# Computed density, effective hole mass and minimum direct gap of crystals that contain oxygen

The following data cover 8 crystals that contain oxygen. For each, the table gives the density, effective hole mass and minimum direct gap, calculated with LDA in CP2K.

| crystal | density (g/cm³) | hole mass (mₑ) | minimum direct gap (eV) |
|---|---|---|---|
| SiO2 (Fddd) | 2.5 | 2.21 | 7.17 |
| MgCO3 (R-3c) | 3.1 | 3.09 | 5.69 |
| Ge2N2O (Imm2) | 4.7 | 1.40 | 3.62 |
| Sn2OF2 (C2/m) | 5.6 | 0.64 | 2.31 |
| Na4PbO3 (Cc) | 4.5 | 3.70 | 2.29 |
| Ti2SnPb3O9 (P4mm) | 8.6 | 0.52 | 2.21 |
| TiO2 (P4_2/mnm) | 4.4 | 2.70 | 1.78 |
| ZrTiSn2O6 (P4mm) | 6.1 | 0.44 | 1.61 |

The density and the effective hole mass tend to run in opposite directions here. Where the density is higher, the effective hole mass is mostly smaller. One exception is Na4PbO3. Its density is higher than that of SiO2 (4.5 g/cm³ against 2.5 g/cm³), yet its effective hole mass is larger (3.70 mₑ against 2.21 mₑ). Calculated volumes at the LDA level are usually slightly below measured values, and the densities therefore slightly above.